## Results for crystals of three elements: maximum zone-centre phonon frequency without LO shift and minimum direct gap

The following 10 crystals of three elements were calculated with PW91 in SIESTA, and the table gives their maximum zone-centre phonon frequency without LO shift and minimum direct gap. Mean atomic masses in the table are derived from the formulae, not from the calculations.

\begin{tabular}{lrrr}
\hline
crystal & mean atomic mass (u) & max. phonon at Γ, no LO shift (cm⁻¹) & minimum direct gap (eV) \\
\hline
Ti2N2O (Cmc2\_1) & 28 & 854.28 & 2.116 \\
ZrTiO4 (Cmmm) & 34 & 769.83 & 2.160 \\
MgSiO3 (R-3) & 20 & 766.35 & 5.809 \\
ZrHfO4 (P-4m2) & 56 & 653.76 & 4.230 \\
KNbO3 (R3m) & 36 & 576.25 & 3.032 \\
BaZrO3 (cubic perovskite) & 55 & 491.17 & 3.325 \\
ZnHgS2 (P3m1) & 83 & 329.55 & 0.661 \\
HfNiSi (half-Heusler) & 88 & 307.16 & 1.180 \\
Mg2TeS (P-4m2) & 52 & 298.13 & 1.961 \\
SrSnS2 (Pmm2) & 68 & 223.64 & 0.474 \\
\hline
\end{tabular}

In this table the maximum zone-centre phonon frequency without LO shift is highest for Ti2N2O and lowest for SrSnS2, with values of 854.28 cm⁻¹ and 223.64 cm⁻¹. Crystals with a higher maximum zone-centre phonon frequency without LO shift tend to have a lower mean atomic mass, though not in every case. A counterexample is ZrHfO4 against Mg2TeS: its maximum zone-centre phonon frequency without LO shift is higher (653.76 cm⁻¹ against 298.13 cm⁻¹), but its mean atomic mass of 56 u is higher than the 52 u of Mg2TeS. The 6 crystals that contain oxygen have a mean maximum zone-centre phonon frequency without LO shift of 685.27 cm⁻¹. For the others the mean is 289.62 cm⁻¹.